Computed mean nearest-neighbour distance, electron affinity and band gap of films with (010) faces

We calculated the mean nearest-neighbour distance, electron affinity and band gap of 10 films with (010) faces with r2SCAN, using VASP 6.6.1, and collected the results in the table below.

| crystal | crystal structure | film | mean nearest-neighbour distance (Å) | electron affinity (eV) | band gap (eV) |
|---|---|---|---|---|---|
| AlB2N3(010) | Cc | 8.0 Å | 1.50 | 2.489 | 2.97 |
| ZrTiO4(010) | P2_1/m | 5.8 Å | 1.86 | 3.310 | 4.50 |
| Na3In2CoO6(010) | C2/m | 4.7 Å | 2.07 | 3.021 | 0.85 |
| Al3As2P(010) | Imm2 | 6.0 Å | 2.39 | 5.014 | 0.76 |
| HfTiS4(010) | Cmmm | 8.4 Å | 2.36 | 5.886 | 0.67 |
| Al3AsPN(010) | Imm2 | 5.5 Å | 2.11 | 4.571 | 0.24 |
| TiO2(010) | Pbca | 4.6 Å | 1.83 | 4.665 | 3.78 |
| Ga2InAs3(010) | Imm2 | 12.5 Å | 2.47 | 4.108 | 1.04 |
| InAlN2(010) | Cm | 6.6 Å | 1.90 | 4.016 | 1.48 |
| Zn3SeS2(010) | Imm2 | 5.8 Å | 2.30 | 3.430 | 2.50 |

A larger band gap was, as a rule, accompanied by a smaller mean nearest-neighbour distance. One deviation concerned Ga2InAs3(010) and Al3AsPN(010). Although Ga2InAs3(010) had the larger band gap, with 1.04 eV against 0.24 eV, its mean nearest-neighbour distance (2.47 Å) was larger than that of Al3AsPN(010) (2.11 Å). The trend was likewise not followed by ZrTiO4(010) relative to AlB2N3(010). The band gap was 4.50 eV for ZrTiO4(010) and 2.97 eV for AlB2N3(010), while the mean nearest-neighbour distance was 1.86 Å for ZrTiO4(010) and 1.50 Å for AlB2N3(010), so a larger band gap was paired with a mean nearest-neighbour distance that was larger. The mean nearest-neighbour distance ranged from 1.50 Å for AlB2N3(010) to 2.47 Å for Ga2InAs3(010).